**Properties of crystals of space group I4/mmm that contain germanium: density, density of states near the Fermi level and lattice parameter a**

This table collects calculated density, density of states near the Fermi level and lattice parameter a for 8 crystals of space group I4/mmm that contain germanium. All values come from LDA calculations carried out in CP2K.

```
crystal   density (g/cm³)  DOS within 0.2 eV of the Fermi level (states/eV per atom)  a (Å)
LaNi2Ge2            8.128                                                      0.767  4.097
LaCo2Ge2            8.232                                                      0.858  3.982
YCo2Ge2             7.917                                                      0.624  3.868
Cu3Ge               9.140                                                      0.249  3.639
CaGe2               4.916                                                      0.420  3.500
Ge2Sn               7.103                                                      0.498  3.460
Si2Ge               4.496                                                      0.444  3.244
TiGe2               6.557                                                      0.609  2.723
```

At one end of the range stands LaNi2Ge2, with a lattice parameter a of 4.097 Å. At the other stands TiGe2, with 2.723 Å. A higher density generally goes with a larger lattice parameter a in this table, with some exceptions. The tendency does not hold for Cu3Ge and LaNi2Ge2. With a density of 9.140 g/cm³, Cu3Ge exceeds LaNi2Ge2 (8.128 g/cm³), while its lattice parameter a of 3.639 Å is smaller than the 4.097 Å of LaNi2Ge2.